## Computed shear modulus, density of states near the Fermi level and elastic constant C11 of crystals of the Cu3Au type

For 14 crystals of the Cu3Au type, shear modulus, density of states near the Fermi level and elastic constant C11 were calculated with WC in SIESTA. The table sums up what came out.

```
crystal  shear modulus (GPa)  DOS within 0.2 eV of the Fermi level (states/eV per atom)  C11 (GPa)
Ni3Ru                    103                                                        1.8      337.1
Pd3Ru                     97                                                        1.5      319.9
Pt3Ru                    119                                                        1.5      414.7
FeAu3                      9                                                        1.4      180.2
Fe3Au                     54                                                        1.0      216.5
InPt3                     71                                                        0.8      283.5
TiZn3                     56                                                        0.8      155.9
BaIn3                     21                                                        0.6       55.9
MnZn3                     72                                                        0.5      179.7
VZn3                      80                                                        0.5      212.0
Li3Cu                     13                                                        0.4       37.0
NbZn3                     86                                                        0.3      222.9
Ag3Sn                     27                                                        0.3      124.3
CuAg3                     40                                                        0.3      155.3
```

Sorting by density of states near the Fermi level mostly sorts by elastic constant C11 as well: crystals with a higher density of states near the Fermi level generally show a higher elastic constant C11. Compare TiZn3 with NbZn3: TiZn3 has the higher density of states near the Fermi level, 0.8 states/eV per atom against 0.3 states/eV per atom, and still its elastic constant C11 is lower, 155.9 GPa against 222.9 GPa.